# Calculated work function and density of states near the Fermi level of films that contain hydrogen

Using VASP at the PBE level, we have calculated the work function and density of states near the Fermi level of 7 films that contain hydrogen. The results are collected in the table below.

```json
[
  {"crystal": "NaLi2Ga2AgH4(110)", "film": "8 Å, Ag at the surface", "work function (eV)": 3.3, "DOS within 0.2 eV of the Fermi level (states/eV per atom)": 0.081},
  {"crystal": "LuH2(111)", "film": "14 Å, H at the surface", "work function (eV)": 3.0, "DOS within 0.2 eV of the Fermi level (states/eV per atom)": 0.163},
  {"crystal": "Li2Ni3H5(001)", "film": "9 Å, Li at the surface", "work function (eV)": 2.9, "DOS within 0.2 eV of the Fermi level (states/eV per atom)": 0.318},
  {"crystal": "Ti2H3Br(111)", "film": "10 Å, Br at the surface", "work function (eV)": 3.4, "DOS within 0.2 eV of the Fermi level (states/eV per atom)": 0.480},
  {"crystal": "Ti2H3Cl(111)", "film": "10 Å, Cl at the surface", "work function (eV)": 3.8, "DOS within 0.2 eV of the Fermi level (states/eV per atom)": 0.504},
  {"crystal": "Lu5H8N2(111)", "film": "14 Å, N at the surface", "work function (eV)": 6.2, "DOS within 0.2 eV of the Fermi level (states/eV per atom)": 0.613},
  {"crystal": "V2Ni3H5(001)", "film": "9 Å, V at the surface", "work function (eV)": 4.1, "DOS within 0.2 eV of the Fermi level (states/eV per atom)": 0.690}
]
```

A larger work function is, for the most part, accompanied by a higher density of states near the Fermi level. NaLi2Ga2AgH4(110) and Li2Ni3H5(001) run counter to this tendency. The work function of NaLi2Ga2AgH4(110) (3.3 eV) exceeds that of Li2Ni3H5(001) (2.9 eV), whereas the density of states near the Fermi level of NaLi2Ga2AgH4(110) (0.081 states/eV per atom) is lower than that of Li2Ni3H5(001) (0.318 states/eV per atom). V2Ni3H5(001) shows the highest density of states near the Fermi level of the set (0.690 states/eV per atom). At the other end lies NaLi2Ga2AgH4(110), with 0.081 states/eV per atom.